Mean nearest-neighbour distance, Debye temperature and density across crystals that contain antimony

The numbers in this table are calculated, not measured: mean nearest-neighbour distance, Debye temperature and density for 10 crystals that contain antimony, from PBEsol runs in VASP.

| crystal | structure | mean nearest-neighbour distance (Å) | elastic Debye temperature (K) | density (g/cm³) |
|---|---|---|---|---|
| ScSbO4 | I4_1/amd | 1.9261 | 385.4 | 4.921 |
| NaSbO2 | R-3m | 2.3862 | 385.3 | 5.178 |
| Al3SbAs2 | P3m1 | 2.4925 | 338.4 | 3.907 |
| Mg6SbAs3 | R-3m | 2.6764 | 336.8 | 3.325 |
| Ga5SbAs4 | Cm | 2.4668 | 313.0 | 5.378 |
| Mg3SbAs | Cmme | 2.7064 | 297.1 | 3.457 |
| GaIn2Sb2P | I-4m2 | 2.6197 | 239.3 | 5.407 |
| PtSb | rock salt | 2.7343 | 199.8 | 12.868 |
| RbMgSb | P4/nmm | 3.1782 | 195.2 | 3.850 |
| KHgSb | P6_3/mmc | 3.1047 | 162.4 | 5.897 |

On the whole, crystals with a higher Debye temperature have a smaller mean nearest-neighbour distance, though not every pair follows this. Al3SbAs2 and Ga5SbAs4 don't fit this. The Debye temperature of Al3SbAs2 is higher (338.4 K vs. 313.0 K), but its mean nearest-neighbour distance of 2.4925 Å is larger than the 2.4668 Å of Ga5SbAs4. The Debye temperature of ScSbO4 is highest in the table at 385.4 K, while that of KHgSb is lowest at 162.4 K.